Longitudinal speed of sound and bulk modulus of crystals of three elements

The table holds longitudinal speed of sound and bulk modulus for 18 crystals of three elements. The values come from PBEsol calculations run in SIESTA.

| crystal | structure | longitudinal speed of sound (km/s) | bulk modulus (GPa) |
|---|---|---|---|
| TaMo3C4 | Pm-3m | 7.66 | 354 |
| MgSiP2 | I-42d | 7.16 | 74 |
| SrCaO2 | P4/nmm | 6.75 | 104 |
| KMnF3 | cubic perovskite | 5.41 | 65 |
| Ga2SiS | I-42d | 5.40 | 64 |
| LiZnSb | half-Heusler | 4.37 | 57 |
| BaMgSi | P4/nmm | 4.37 | 38 |
| CuBiO2 | R-3m | 4.24 | 107 |
| LiInS2 | I-42d | 4.19 | 39 |
| CdSnAs2 | P-4m2 | 3.79 | 53 |
| Mg3Hg2Se5 | I-4m2 | 3.59 | 48 |
| Pb2TeS | P4/mmm | 3.33 | 49 |
| Rb4IF3 | Pm-3m | 3.21 | 20 |
| K3AgBr4 | Pm-3m | 3.05 | 22 |
| KAg3Br4 | Pm-3m | 3.04 | 39 |
| Cs3NaCl4 | Pm-3m | 2.95 | 17 |
| Cs2SnF6 | Fm-3m | 2.61 | 20 |
| CsTlI3 | cubic perovskite | 2.39 | 21 |

Longitudinal speed of sound and bulk modulus tend to rise together in this table. BaMgSi goes against this: its longitudinal speed of sound is higher than that of Pb2TeS (4.37 km/s against 3.33 km/s), yet its bulk modulus is lower (38 GPa against 49 GPa). The highest bulk modulus in the table belongs to TaMo3C4 (354 GPa), the lowest to Cs3NaCl4 (17 GPa).